## Computed minimum direct gap, ionisation energy and mean nearest-neighbour distance across films that contain oxygen

Below are the calculated minimum direct gap, ionisation energy and mean nearest-neighbour distance of 11 films that contain oxygen. All values were obtained with PBE+D3(BJ) in CP2K.

```
crystal        crystal structure    film  minimum direct gap (eV)  ionisation energy (eV)  mean nearest-neighbour distance (Å)
SiO2(110)                 rutile   5.9 Å                      4.0                   8.256                               1.7046
In2Si2O7(110)               C2/m  15.4 Å                      2.3                   7.384                               1.7313
GeO2(0001)                P3_121  11.6 Å                      3.7                   8.218                               1.7515
AlGaO3(10-11)                R-3   8.1 Å                      2.6                   7.197                               1.8150
ZnO(10-10)              wurtzite  11.2 Å                      0.9                   5.849                               1.9403
TeO2(001)               P4_32_12   5.6 Å                      1.0                   6.071                               1.9571
LiGaO2(110)               P4/mmm   4.2 Å                      1.6                   5.879                               1.9779
SnO2(10-10)               P3_121   7.6 Å                      1.1                   6.949                               1.9977
In2O3(0001)                 R-3c   7.4 Å                      1.5                   6.724                               2.0940
CeO2(111)               fluorite   9.5 Å                      1.9                   6.305                               2.3473
Bi2TeO2(101)              I4/mmm  11.3 Å                      0.7                   4.092                               2.4506
```

Of the crystals listed, SiO2(110) has the largest minimum direct gap (4.0 eV) and Bi2TeO2(101) the smallest minimum direct gap (0.7 eV). The minimum direct gap and the ionisation energy generally rise together across the table. LiGaO2(110) and SnO2(10-10) run against this tendency: LiGaO2(110) has the larger minimum direct gap (1.6 eV against 1.1 eV), yet its ionisation energy is lower (5.879 eV against 6.949 eV).